## Calculated net spin moments per atom across crystals of three elements

The table lists the net spin moments per atom of 7 crystals of three elements, which we calculate with AM05 in SIESTA 5.4.2. The structures come from a prior relaxation with PBE. The column for mean atomic mass follows directly from each formula and involves no calculation of the crystal.

| crystal | structure | net moment per atom (μB) | mean atomic mass (u) |
|---|---|---|---|
| Ca2Mn2N | P4/mmm | 0.00 | 40.81 |
| Mn2GeO4 | spinel | 1.40 | 35.21 |
| NaMnP | P4/nmm | 0.45 | 36.30 |
| Zr2Fe3Ge | P6_3/mmc | 0.68 | 70.44 |
| Mn3Zn2Al | P4/mmm | 1.39 | 53.76 |
| BaMn2As2 | I4/mmm | 0.79 | 79.41 |
| FeCu2Se3 | P-6m2 | 0.54 | 69.98 |

In this table, the mean atomic mass and the net spin moment per atom show no clear relation. Of all entries, Mn2GeO4 has the largest net spin moment per atom, at 1.40 μB, and Ca2Mn2N has the smallest, at 0.00 μB.